The table lists the density and volume per atom of 11 crystals of four elements, calculated with PBEsol in GPAW. Unlike the other columns, the mean atomic mass was derived from the formula rather than calculated.

```
crystal              mean atomic mass (u)  density (g/cm³)  volume per atom (Å³)
Li5PS4Cl2 (Amm2)                       22             2.01                 18.26
Na2ZnSnO4 (C222_1)                     37             4.09                 14.93
Al4SbAsN2 (P3m1)                       42             4.35                 15.86
Cs2Tl2Br3Cl3 (Fmm2)                   102             4.73                 35.80
BaSc2TiO6 (Imm2)                       37             4.90                 12.58
AlIn2SbAs2 (Imm2)                      88             5.18                 28.25
TiSn3Te4S4 (R3m)                       87             5.30                 27.21
Na4Au2SeC (Amm2)                       72             5.91                 20.26
Cd2HgSe2S (I-4m2)                     103             6.27                 27.16
ZrHfTeO3 (Pmm2)                        74             6.91                 17.84
TiSnPb2O6 (P4/mmm)                     68             8.80                 12.77
```

Of the crystals listed, Cs2Tl2Br3Cl3 had the largest volume per atom (35.80 Å³) and BaSc2TiO6 the smallest (12.58 Å³). The data showed a general tendency for the volume per atom to be larger where the mean atomic mass was higher. The comparison of TiSnPb2O6 with Li5PS4Cl2 ran counter to this: a mean atomic mass of 68 u against 22 u came with a volume per atom of 12.77 Å³ against 18.26 Å³, so the volume per atom of TiSnPb2O6 was smaller. The mean volume per atom was 14.53 Å³ among the 4 crystals that contain oxygen and 24.69 Å³ among the others.